# Calculated maximum shift of a host atom, outward shift of the neighbours and gap between filled and empty levels for tellurium vacancies

For 14 tellurium vacancies, maximum shift of a host atom, outward shift of the neighbours and gap between filled and empty levels were calculated with PBE+D3(BJ) using VASP and are tabulated below.

| crystal | crystal structure | defect | max. shift of a host atom (Å) | mean outward shift of neighbours (Å) | gap between filled and empty levels (eV) |
|---|---|---|---|---|---|
| WTeS | P-6m2 | Te vacancy, cell of 23 atoms | 0.19 | −0.1 | 0.000 |
| BiSbTe2S | Cm | Te vacancy (site 1 of 4), cell of 29 atoms | 0.51 | −0.2 | 0.427 |
| BiSbTe2 | P3m1 | Te vacancy (site 1 of 6), cell of 35 atoms | 0.13 | −0.1 | 0.048 |
| BiSb3Te4Se2 | R3m | Te vacancy (site 3 of 4), cell of 29 atoms | 0.15 | −0.1 | 0.255 |
| Sb2Te2Se | P1 | Te vacancy (site 2 of 4), cell of 29 atoms | 0.60 | −0.2 | 0.331 |
| BiSb3Te5S | Cm | Te vacancy (site 2 of 5), cell of 29 atoms | 0.20 | −0.2 | 0.150 |
| W2TeS3 | P3m1 | Te vacancy, cell of 23 atoms | 0.12 | −0.1 | 0.407 |
| Sb2As2Te3Se3 | Cm | Te vacancy (site 2 of 3), cell of 29 atoms | 0.31 | −0.2 | 0.273 |
| ScSb3Te6 | R3m | Te vacancy (site 4 of 6), cell of 29 atoms | 0.22 | −0.2 | 0.283 |
| Bi2SbTe3 | P3m1 | Te vacancy (site 4 of 6), cell of 35 atoms | 0.28 | −0.3 | 0.000 |
| BiSb3Te6 | R3m | Te vacancy (site 4 of 6), cell of 29 atoms | 0.17 | −0.1 | 0.143 |
| Te | P3_221 | Te vacancy, +1% biaxial strain in the (0001) plane, cell of 26 atoms | 0.43 | −0.4 | 0.000 |
| WMoTeS3 | P3m1 | Te vacancy, cell of 23 atoms | 0.09 | −0.1 | 0.097 |
| BiSbTe3 | R3m | Te vacancy (next to 3 Bi and 3 Sb), cell of 34 atoms | 0.23 | −0.1 | 0.000 |

Here the maximum shift of a host atom says little about the gap between filled and empty levels.